**Ionisation energy, electron affinity and minimum direct gap computed for films with (110) faces**

Using VASP at the PBE+D4 level, we obtain the ionisation energy, electron affinity and minimum direct gap for 6 films with (110) faces. The table below summarizes them. We take the crystal structures from relaxations carried out beforehand with PBE.

<table>
<tr><th>crystal</th><th>crystal structure</th><th>film</th><th>ionisation energy (eV)</th><th>electron affinity (eV)</th><th>minimum direct gap (eV)</th></tr>
<tr><td>BaSrO2(110)</td><td>P4/mmm</td><td>8.2 Å</td><td>3.043</td><td>1.20</td><td>1.841</td></tr>
<tr><td>GaAs(110)</td><td>zinc blende</td><td>16.3 Å</td><td>4.882</td><td>4.21</td><td>0.674</td></tr>
<tr><td>AlAs(110)</td><td>zinc blende</td><td>12.2 Å</td><td>5.322</td><td>4.29</td><td>1.620</td></tr>
<tr><td>KCl(110)</td><td>CsCl type</td><td>16.3 Å</td><td>5.559</td><td>1.31</td><td>4.249</td></tr>
<tr><td>KI(110)</td><td>CsCl type</td><td>15.4 Å</td><td>5.035</td><td>2.00</td><td>3.033</td></tr>
<tr><td>BaSe(110)</td><td>rock salt</td><td>18.9 Å</td><td>3.904</td><td>2.24</td><td>1.722</td></tr>
</table>

As a rule, though not without exception, the crystals with the larger minimum direct gap show the smaller electron affinity. Compare AlAs(110) with GaAs(110). The minimum direct gap of AlAs(110) is larger (1.620 eV against 0.674 eV), while its electron affinity is larger (4.29 eV against 4.21 eV).